Crystals of space group P6_3mc, calculated Debye temperature and elastic constant C33

The table lists Debye temperature and elastic constant C33 for 9 crystals of space group P6_3mc, calculated with PET-OMat-S in UPET.

```
crystal    elastic Debye temperature (K)  C33 (GPa)
Si2SnC3                            735.9      417.4
SnC                                477.9      272.9
Si3GeC2                            553.7      237.8
AlGaInAs3                          293.3      120.8
ScGaAu                             261.1       98.7
AlGaInSb3                          225.0       91.3
ZnHgSe2                            189.9       88.5
SiPb3                               80.6       41.7
LiMgSb                             248.7       40.3
```

As elastic constant C33 rises, Debye temperature mostly rises too. ZnHgSe2 and LiMgSb break the pattern. The elastic constant C33 of ZnHgSe2 is higher (88.5 GPa against 40.3 GPa), but its Debye temperature is lower (189.9 K against 248.7 K).